# Calculated density, band gap and volume per atom for crystals of space group I4/mcm

For 9 crystals of space group I4/mcm I calculated the density, band gap and volume per atom with AM05, using SIESTA 5.4.2. The results are in the table below. Mean atomic masses are not from the calculations but from the formulas.

```
crystal	density (g/cm³)	mean atomic mass (u)	band gap (eV)	volume per atom (Å³)
Cd2Au	11.49	140.60	0.000	20.32
Mo5Si3	8.34	70.50	0.000	14.04
Li2Au	6.68	70.28	0.000	17.46
BaZrO3	6.23	55.31	3.076	14.75
SrSnO3	6.24	50.87	1.519	13.53
ZnSnO3	6.45	46.42	0.358	11.95
CaSnO3	5.35	41.36	1.885	12.83
V5SiB2	5.77	38.05	0.000	10.95
SrTiO3	5.12	36.70	1.858	11.89
```

Sorting by density puts the crystals roughly, but not exactly, in order of falling band gap. One exception is ZnSnO3: its density is higher than that of V5SiB2 (6.45 g/cm³ against 5.77 g/cm³), yet its band gap is larger (0.358 eV against 0.000 eV).